The table gives the density of states near the Fermi level and work function calculated for 6 films with (11-20) faces. The calculations were performed with Quantum ESPRESSO 7.5 at the WC level. The crystal structures had been relaxed beforehand with r2SCAN.

```
crystal	crystal structure	film	DOS within 0.2 eV of the Fermi level (states/eV per atom)	work function (eV)
SiGe2C(11-20)	P3m1	8.8 Å	0.092	4.6
In3Pd2(11-20)	P-3m1	9.1 Å	0.399	4.4
NbS(11-20)	WC type	6.5 Å	0.681	4.0
MgGeSb2(11-20)	P3m1	6.6 Å	0.790	4.9
ScTe(11-20)	NiAs type	18.2 Å	0.816	3.5
MgZr(11-20)	R-3m	10.6 Å	0.993	3.4
```

On the whole, crystals with a larger work function are found to have a lower density of states near the Fermi level. An exception is found for MgGeSb2(11-20) and In3Pd2(11-20). The work function of MgGeSb2(11-20) is larger (4.9 eV against 4.4 eV), yet its density of states near the Fermi level is higher (0.790 states/eV per atom against 0.399 states/eV per atom). The lowest density of states near the Fermi level is obtained for SiGe2C(11-20), with 0.092 states/eV per atom, and the highest for MgZr(11-20), with 0.993 states/eV per atom.